Comparison of crystals of three elements by calculated elastic constant C12, Young's modulus and density

Calculations with EAM in LAMMPS were carried out for 16 crystals of three elements. The resulting elastic constant C12, Young's modulus and density are summarized in the table.

```
crystal	structure	C12 (GPa)	Young's modulus (GPa)	density (g/cm³)
TaW2Mo2	I4/mmm	189.7	316.1	15.2
Ti2TaW3	P3m1	123.5	223.0	13.5
Co3Ni4Cu	P3m1	139.3	182.7	8.9
CoNiCu2	R-3m	98.0	175.8	8.9
Ni3PdPt4	P4mm	196.7	172.2	16.6
Ti2NiW	P4/mmm	131.7	171.7	9.0
Fe4Co3Ni	I4/mmm	56.3	164.9	8.3
FeNi2Pt	Heusler	190.7	164.8	13.3
FeCoPt2	R-3m	182.6	159.8	16.4
Fe3Co10Pt	P3m1	159.4	142.2	9.9
FeNiPt	P3m1	147.0	130.6	14.1
Fe5Co2Ni3	P4/mmm	38.6	128.8	8.4
CoCuAu	P3m1	120.9	105.2	13.0
Al3CuAg	R3m	82.4	90.5	5.3
AlNiCu3	R3m	62.7	78.3	7.3
AlNiCu2	P3m1	61.4	73.9	7.0
```

A broad positive relation between elastic constant C12 and density is seen: the crystals with a higher elastic constant C12 mostly show a higher density. The tendency does not hold for Al3CuAg and Fe5Co2Ni3. With an elastic constant C12 of 82.4 GPa, Al3CuAg exceeds Fe5Co2Ni3 (38.6 GPa), but its density, 5.3 g/cm³, is lower than that of Fe5Co2Ni3, 8.4 g/cm³. Likewise, the elastic constant C12 of Co3Ni4Cu is higher than that of CoCuAu (139.3 GPa compared with 120.9 GPa), whereas its density is lower (8.9 g/cm³ against 13.0 g/cm³). Values of the density range from 5.3 g/cm³ for Al3CuAg to 16.6 g/cm³ for Ni3PdPt4.